## Calculated minimum direct gaps for crystals that contain lithium

For 16 crystals that contain lithium, the minimum direct gaps were calculated with r2SCAN+D3(BJ) in GPAW, and the results are collected below. The crystal structures had been relaxed beforehand with a different method, PBEsol. The mean atomic mass in the table is not a result of the calculations but follows directly from the formula.

| crystal | minimum direct gap (eV) | mean atomic mass (u) |
|---|---|---|
| NaLiTe2 (P6_3/mmc) | 0.4 | 71.3 |
| CsLiGe2 (Imm2) | 0.7 | 71.3 |
| LiZnN (half-Heusler) | 1.1 | 28.8 |
| Ba2LiBrO6 (Fm-3m) | 1.1 | 45.7 |
| Na2Li2TeO (R-3m) | 1.1 | 33.9 |
| SrLiGaP2 (I-4m2) | 1.2 | 45.2 |
| LiCu3O2 (R-3m) | 1.5 | 38.3 |
| Na2Li2SeO (R-3m) | 1.8 | 25.8 |
| Na2Li2SO (R-3m) | 2.4 | 18.0 |
| Li2TeO4 (Cmcm) | 2.7 | 29.4 |
| Li3Sb (Fm-3m) | 3.2 | 35.6 |
| Li5Br4F (I4/mmm) | 4.5 | 37.3 |
| Li2HClO (Pnma) | 5.8 | 13.3 |
| LiZnAlF6 (P312) | 7.2 | 23.7 |
| Li2SO4 (Cmcm) | 7.4 | 15.7 |
| LiMgAlF6 (P312) | 8.8 | 19.1 |

The minimum direct gap and the mean atomic mass largely run against each other: a larger minimum direct gap usually comes with a lower mean atomic mass. One exception is Li5Br4F, which has a larger minimum direct gap than LiZnN (4.5 eV against 1.1 eV) but a higher mean atomic mass (37.3 u against 28.8 u).